For 17 aluminium vacancies, the defect formation energy and outward shift of the neighbours were calculated with PET-MAD-S 1.6 in UPET and are given in the table.

```
crystal     crystal structure                                                                  defect  defect formation energy (eV)  mean outward shift of neighbours (Å)
NbAlRu2               Heusler                                            Al vacancy, cell of 31 atoms                         3.944                                 0.002
AlIn2SbP2               P-3m1                                            Al vacancy, cell of 23 atoms                         2.140                                 0.138
AlIr3              Cu3Au type                                            Al vacancy, cell of 31 atoms                         2.648                                -0.039
Al2GaAs3                 P3m1                              Al vacancy (site 2 of 2), cell of 23 atoms                         4.209                                -0.040
Sc4Al2CuIr               R-3m  Al vacancy, +0.5% biaxial strain in the (0001) plane, cell of 31 atoms                         1.079                                -0.106
Al2AgPd               Heusler                                            Al vacancy, cell of 31 atoms                         0.408                                -0.059
Al2Cu                  I4/mcm                                            Al vacancy, cell of 23 atoms                         1.387                                -0.022
Al6CoNiCu2               P3m1              Al vacancy (next to 6 Al, 4 Cu and 1 Ni), cell of 29 atoms                         2.226                                -0.023
AlCo                CsCl type                                            Al vacancy, cell of 31 atoms                         3.331                                 0.002
Al2GaSb3                 P3m1                              Al vacancy (site 2 of 2), cell of 23 atoms                         2.722                                -0.212
ZrTaAlC                 P-3m1                                            Al vacancy, cell of 31 atoms                         3.042                                -0.010
ThAl8Pd4               I4/mmm                             Al vacancy (10-fold site), cell of 25 atoms                         1.659                                -0.040
AlCuIr                   Pmmm                                            Al vacancy, cell of 23 atoms                         3.475                                -0.001
Al3S4                   Fd-3m                              Al vacancy (4-fold site), cell of 55 atoms                        -3.797                                 0.040
AlGa2As3                 P3m1                              Al vacancy (site 1 of 2), cell of 35 atoms                         4.275                                -0.099
AlGa2Sb3                   Pm                              Al vacancy (site 2 of 2), cell of 23 atoms                         2.543                                -0.236
TiNbAl6                  C2/m              Al vacancy (next to 8 Al, 3 Nb and 1 Ti), cell of 23 atoms                         2.423                                -0.023
```

No clear relation between the defect formation energy and the outward shift of the neighbours is seen in this table. The highest defect formation energy in the table is found for the Al vacancy in AlGa2As3 (4.275 eV), the lowest for the Al vacancy in Al3S4 (-3.797 eV).

With atoms exchanged with the pure elements as reference, the energies of the neutral defects are given.